The maximum gap near the Fermi level and maximum atomic spin moment shown here for 11 point defects in crystals that contain titanium were obtained by calculation, with HSE06 as the method and VASP 6.6.1 as the program. Before these calculations, the structures had been relaxed with a different method, PBE.

```
crystal     crystal structure                                     defect  max. gap near the Fermi level (eV)  max. spin moment of an atom (μB)
SrTi2PbO6                Pmm2  O vacancy (site 1 of 4), cell of 29 atoms                                3.02                             0.001
ZrTi3O8                    P1          Li interstitial, cell of 25 atoms                                3.03                             0.718
TiGeO4                   Pnc2                 Al-doped, cell of 24 atoms                                3.19                             0.301
Ba2ZrTiO6               Fm-3m                                    16.7% N                                1.49                             0.630
HfTi3O8                  P2/m                                    12.5% F                                2.47                             0.647
TiSnPb2O6                I4mm                                    16.7% F                                1.70                             0.342
PbTiO3                   P4mm                                     25% Ta                                2.34                             0.717
SrTiO3       cubic perovskite                                      25% V                                1.12                             0.962
TiSi5C6                  P3m1                 Sc-doped, cell of 48 atoms                                1.26                             0.300
TiSiO4                 I4_1md                                      25% V                                2.95                             1.015
Ba2SrTi3O9               Pmm2               Ba vacancy, cell of 29 atoms                                2.37                             0.417
```

The largest maximum gap near the Fermi level in the table belongs to Al-doped TiGeO4, at 3.19 eV, and the smallest to SrTiO3 with 25% V, at 1.12 eV. Knowing the maximum atomic spin moment of a crystal in this table tells us little about its maximum gap near the Fermi level. Al-doped TiGeO4 and Sc-doped TiSi5C6 have nearly the same maximum atomic spin moment, 0.301 μB and 0.300 μB, yet their maximum gaps near the Fermi level differ clearly: 3.19 eV against 1.26 eV.